The density, mean nearest-neighbour distance and formation energy tabulated here were calculated for 11 crystals of two elements. The calculations used PET-OMat-S+D3(BJ) and were run in UPET.

| crystal | density (g/cm³) | mean nearest-neighbour distance (Å) | formation energy (eV/atom) |
|---|---|---|---|
| RbCl (CsCl type) | 3.3 | 3.4004 | −2.18 |
| BiBr3 (P-3) | 4.9 | 2.8800 | −1.01 |
| Mg3Sb2 (P-3m1) | 4.2 | 2.8618 | −0.34 |
| BaSe3 (C2/m) | 5.4 | 2.8059 | −1.06 |
| CrI2 (Cmc2_1) | 5.3 | 2.7307 | −0.60 |
| PSe (P-3m1) | 4.7 | 2.5105 | 0.06 |
| As2Se3 (P2_1/c) | 5.3 | 2.4413 | −0.09 |
| TaP2 (C2/m) | 8.7 | 2.4341 | −0.71 |
| FeSe2 (Pnnm) | 7.4 | 2.3368 | −0.46 |
| CaH2 (Pnma) | 2.1 | 2.2631 | −0.66 |
| Si3N4 (I-43d) | 3.5 | 1.7450 | −1.21 |

The highest formation energy in the table belongs to PSe (0.06 eV/atom). The lowest formation energy belongs to RbCl (−2.18 eV/atom). There is no evident trend linking the formation energy to the density across these entries.